## Calculated defect formation energy and density of states near the Fermi level for point defects in crystals that contain magnesium

Below are defect formation energy and density of states near the Fermi level of 9 point defects in crystals that contain magnesium. They come from PBEsol calculations run in GPAW.

```json
[
  {"crystal": "MgHfB4", "crystal structure": "Pmmm", "defect": "B vacancy (site 1 of 2), cell of 23 atoms", "defect formation energy (eV)": 2.829, "DOS within 0.4 eV of the Fermi level (states/eV per atom)": 0.237},
  {"crystal": "MgScB4", "crystal structure": "Pmmm", "defect": "Sc-on-Mg antisite, cell of 24 atoms", "defect formation energy (eV)": -2.132, "DOS within 0.4 eV of the Fermi level (states/eV per atom)": 0.235},
  {"crystal": "Mg4PbAs2P2", "crystal structure": "P4/mmm", "defect": "Pb interstitial, cell of 37 atoms", "defect formation energy (eV)": 1.933, "DOS within 0.4 eV of the Fermi level (states/eV per atom)": 0.408},
  {"crystal": "Mg5TeS4", "crystal structure": "R-3m", "defect": "Mg vacancy (site 3 of 3), cell of 29 atoms", "defect formation energy (eV)": 3.074, "DOS within 0.4 eV of the Fermi level (states/eV per atom)": 0.171},
  {"crystal": "Mg3In", "crystal structure": "Cu3Au type", "defect": "In interstitial, cell of 33 atoms", "defect formation energy (eV)": 2.134, "DOS within 0.4 eV of the Fermi level (states/eV per atom)": 0.382},
  {"crystal": "MgAu", "crystal structure": "CsCl type", "defect": "Au-on-Mg antisite, cell of 32 atoms", "defect formation energy (eV)": 2.196, "DOS within 0.4 eV of the Fermi level (states/eV per atom)": 0.298},
  {"crystal": "LaMg4Si3", "crystal structure": "P4/mmm", "defect": "H interstitial, cell of 33 atoms", "defect formation energy (eV)": -0.069, "DOS within 0.4 eV of the Fermi level (states/eV per atom)": 0.261},
  {"crystal": "Mg3Cu8Pd", "crystal structure": "P-4m2", "defect": "Cu vacancy (12-fold site), cell of 23 atoms", "defect formation energy (eV)": 1.096, "DOS within 0.4 eV of the Fermi level (states/eV per atom)": 0.349},
  {"crystal": "Li2Mg3Au", "crystal structure": "P-3m1", "defect": "Mg vacancy (14-fold site), cell of 35 atoms", "defect formation energy (eV)": 0.752, "DOS within 0.4 eV of the Fermi level (states/eV per atom)": 0.373}
]
```

No clear pattern links the defect formation energy to the density of states near the Fermi level in this set. The Mg vacancy in Mg5TeS4 has the highest defect formation energy in the table, at 3.074 eV. The Sc-on-Mg antisite in MgScB4 has the lowest, at -2.132 eV. Each defect is neutral. Its energy is given for atoms exchanged with the pure elements.